**Computed Grüneisen parameter, Poisson's ratio, mean nearest-neighbour distance and entropy at 298 K for crystals of space group Pnma**

What the table holds is the Grüneisen parameter, Poisson's ratio, mean nearest-neighbour distance and entropy at 298 K of 7 crystals of space group Pnma, and every value comes from a PBEsol calculation run in Quantum ESPRESSO.

| crystal | Grüneisen parameter at 300 K | Poisson's ratio | mean nearest-neighbour distance (Å) | entropy at 298 K (J/(K·mol of atoms)) |
|---|---|---|---|---|
| Ba2Si | 1.1 | 0.280 | 3.274 | 46.99 |
| BaBr2 | 1.9 | 0.334 | 3.243 | 49.63 |
| TlAgTe | 2.0 | 0.385 | 2.944 | 56.67 |
| TlAgSe | 2.3 | 0.379 | 2.814 | 53.72 |
| BaH2 | 0.9 | 0.277 | 2.632 | 19.22 |
| TiSi | 1.5 | 0.223 | 2.467 | 19.89 |
| CaH2 | 1.1 | 0.216 | 2.267 | 11.72 |

Nothing in the table has a mean nearest-neighbour distance above that of Ba2Si, 3.274 Å, or below that of CaH2, 2.267 Å. Broadly, crystals with a higher Poisson's ratio also have a larger mean nearest-neighbour distance, though not every pair follows this. Not every pair fits. With 0.385, TlAgTe has a higher Poisson's ratio than Ba2Si (0.280), and still its mean nearest-neighbour distance of 2.944 Å is smaller than that of Ba2Si, 3.274 Å.